For 8 crystals of four elements I ran PW91+U calculations in VASP. The table shows the resulting band gaps. Before these calculations, the geometries had already been relaxed with PBE. The mean atomic mass column comes straight from the chemical formula, not from the calculations.

```
crystal      structure  mean atomic mass (u)  band gap (eV)
LaGd3Pt4Bi4      P-43m                185.58           0.00
La3GdPt4Bi4      P-43m                182.52           0.00
KGdIr2Se6       P4/mmm                105.46           0.00
KGdIr2S6        P4/mmm                 77.31           0.00
AlCuSiSe4          I-4                 62.07           2.02
Ba2LaFeO6        Fm-3m                 56.54           0.68
Sr2LaFeO6          R-3                 46.60           0.84
Ca2LaFeO6          R-3                 37.09           0.88
```

As a rough trend, the entries with a higher mean atomic mass have a smaller band gap. It doesn't hold for every pair. For AlCuSiSe4 I get a mean atomic mass of 62.07 u and a band gap of 2.02 eV, for Sr2LaFeO6 a mean atomic mass of 46.60 u and a band gap of 0.84 eV, so AlCuSiSe4 has the higher mean atomic mass but its band gap is larger.